The table lists 15 crystals of space group Pm that contain nitrogen with their band gap, density and lattice parameter b. All values were calculated with LDA in SIESTA.

| crystal | band gap (eV) | density (g/cm³) | b (Å) |
|---|---|---|---|
| Sc4AlInN6 | 0.76 | 5.23 | 3.1322 |
| Si3GeSn2N8 | 2.09 | 4.86 | 3.0869 |
| ZrSi2GeSn2N8 | 1.51 | 4.98 | 3.1715 |
| GaInN2 | 0.53 | 6.72 | 3.3287 |
| Ba3SrBr2N2 | 1.12 | 5.41 | 3.9826 |
| ScZnAlSnN4 | 1.01 | 5.15 | 3.3126 |
| Al2Ga3In3N8 | 1.25 | 6.07 | 3.2505 |
| Sc2ZnSnN4 | 0.93 | 5.06 | 3.4500 |
| AlGa3In4N8 | 0.75 | 6.46 | 3.3158 |
| Al2GaIn5N8 | 0.78 | 6.31 | 3.3404 |
| HfTiMo2N2 | 0.00 | 10.06 | 2.9684 |
| AlGa2BN4 | 2.61 | 5.13 | 2.9698 |
| Al3Ga2InN6 | 2.16 | 5.14 | 3.1693 |
| Si3Sn3N8 | 1.45 | 5.03 | 3.1240 |
| ZnAl2SnN4 | 1.03 | 5.22 | 3.2194 |

The largest value of the density is 10.06 g/cm³, for HfTiMo2N2. The smallest is 4.86 g/cm³, for Si3GeSn2N8. A larger band gap tends to go with a lower density. The rule does not hold for every pair.

Al2Ga3In3N8 and Sc2ZnSnN4 form an exception. The band gap of Al2Ga3In3N8 is 1.25 eV, against 0.93 eV for Sc2ZnSnN4. The density of Al2Ga3In3N8 is 6.07 g/cm³, which is higher than the 5.06 g/cm³ of Sc2ZnSnN4. AlGa2BN4 is a further exception. Its band gap is larger than that of ZrSi2GeSn2N8, at 2.61 eV against 1.51 eV. Its density is nevertheless higher, at 5.13 g/cm³ against 4.98 g/cm³. Among the crystals, 6 contain tin. Their mean density is 5.05 g/cm³, against 6.28 g/cm³ for the rest.